The table lists the band gap, density and lattice parameter a of 8 crystals of space group P3m1 that contain sulfur, as calculated with LDA in CP2K.

```
crystal     band gap (eV)  density (g/cm³)  a (Å)
MoSnSe2S2             0.0             5.98  3.400
Ga2SeS                1.1             4.70  3.636
Ga3InSe3S             0.5             5.14  3.739
Sn2TeSe2S             0.0             6.11  3.801
Zn2CdHgS4             0.6             5.53  3.902
Zn2Hg2TeS3            0.0             6.65  4.005
BiSbS2                0.0             6.60  4.018
Bi4SeS                0.0             9.12  4.137
```

Where the density is higher, the lattice parameter a is usually larger too. Not all crystals follow this pattern. For MoSnSe2S2, the density is 5.98 g/cm³ and thus higher than the 5.14 g/cm³ of Ga3InSe3S, while the lattice parameter a of MoSnSe2S2 (3.400 Å) is smaller than that of Ga3InSe3S (3.739 Å).

Among the listed crystals, 5 contain selenium. Their mean lattice parameter a is 3.743 Å, compared with 3.975 Å for the rest. The lattice parameter a is largest for Bi4SeS and smallest for MoSnSe2S2, with values of 4.137 Å and 3.400 Å respectively.

Band gaps calculated with LDA are usually smaller than measured ones.